The table lists the formation energy, mean nearest-neighbour distance and density of 10 crystals that contain tin, calculated with PBEsol in GPAW. The mean atomic masses listed are formula-based values, not calculation results.

| crystal | formation energy (eV/atom) | mean nearest-neighbour distance (Å) | density (g/cm³) | mean atomic mass (u) |
|---|---|---|---|---|
| Cu2ZnSnS4 (I-4) | −0.50 | 2.306 | 4.68 | 54.93 |
| Cu5AgSn2 (Pm) | 0.00 | 2.636 | 9.40 | 82.88 |
| Hf4GeSn3 (P-43m) | 0.71 | 2.674 | 7.43 | 142.84 |
| TaPt2SnTe8 (P2/m) | −0.23 | 2.744 | 8.88 | 142.55 |
| GeSnC3 (Cm) | 1.01 | 1.813 | 6.26 | 45.47 |
| ZrCo6Ge5Sn (P-6m2) | −0.37 | 2.451 | 8.92 | 71.28 |
| Cd2Sn4Se3S3 (P2/m) | −0.45 | 2.825 | 6.03 | 86.06 |
| GeSnAsP (Cm) | −0.02 | 2.549 | 5.95 | 74.31 |
| CaSn2PbO6 (Pmm2) | −1.83 | 2.112 | 7.19 | 58.07 |
| HfTiSn2O6 (I4mm) | −2.41 | 2.011 | 7.04 | 55.98 |

- Among the listed crystals, mean nearest-neighbour distance is largest for Cd2Sn4Se3S3 (2.825 Å) and smallest for GeSnC3 (1.813 Å).
- In most cases the mean nearest-neighbour distance is larger where the mean atomic mass is higher.
- Hf4GeSn3 deviates from this trend: its mean atomic mass (142.84 u) exceeds that of Cd2Sn4Se3S3 (86.06 u), yet its mean nearest-neighbour distance (2.674 Å) is smaller than that of Cd2Sn4Se3S3 (2.825 Å).